### Crystals of three elements and their calculated band gap, density, formation energy and volume per atom

The table lists the band gap, density, formation energy and volume per atom of 10 crystals of three elements, as calculated with PBE+D3 in CP2K.

```
crystal   structure  band gap (eV)  density (g/cm³)  formation energy (eV/atom)  volume per atom (Å³)
Ca3MgO4       Pm-3m          3.196              3.3                      −2.866                  13.1
NaAgF2         R-3m          1.437              5.0                      −1.843                  14.1
ZnSn3O4        Pmm2          0.734              5.6                      −1.155                  17.9
NaAgO        P4/mmm          0.000              5.5                      −0.582                  14.8
AlIn2P3       I-4m2          1.203              4.0                      −0.379                  24.1
In3As2P        Imm2          0.000              5.2                      −0.252                  28.2
GaAlP2       P4/mmm          0.000              4.0                      −0.226                  16.5
BiSb3Te6         Cm          0.000              6.7                      −0.169                  33.4
In6Sb5As         Cm          0.000              5.5                      −0.143                  34.7
In2BSb3        Imm2          0.000              5.8                       0.185                  29.0
```

The highest formation energy in the table belongs to In2BSb3, at 0.185 eV/atom, and the lowest to Ca3MgO4, at −2.866 eV/atom. Crystals with a larger volume per atom tend to have a higher formation energy as well.

One exception concerns AlIn2P3 and GaAlP2. The volume per atom is larger for AlIn2P3 (24.1 Å³) than for GaAlP2 (16.5 Å³), while the formation energy of AlIn2P3, at −0.379 eV/atom, is lower than that of GaAlP2, at −0.226 eV/atom. Separating the 3 crystals that contain oxygen from the rest gives a mean formation energy of −1.534 eV/atom for the former and −0.404 eV/atom for the latter.